A table of lattice parameter a, band gap and density for crystals of space group Imma that contain oxygen

For 7 crystals of space group Imma that contain oxygen, the lattice parameter a, band gap and density were computed with r2SCAN in GPAW, and the results appear in the table. The mean atomic mass in the table was not a result of the calculations. It followed directly from the chemical formula.

```
crystal    mean atomic mass (u)  a (Å)  band gap (eV)  density (g/cm³)
Ca3SiO                     32.9  6.650            0.4            2.613
TiSnO3                     42.9  5.560            0.8            5.900
Al2CdS2O2                  37.5  6.452            1.7            4.351
ZnSnO2                     54.0  5.427            1.7            5.212
SrTiO3                     36.7  5.533            2.3            5.084
CaTiO3                     27.2  5.432            2.6            4.008
La2HfTiO7                  56.0  7.502            3.5            6.847
```

The largest lattice parameter a belonged to La2HfTiO7 (7.502 Å), the smallest to ZnSnO2 (5.427 Å). No clear link between the mean atomic mass and the lattice parameter a emerged from these values.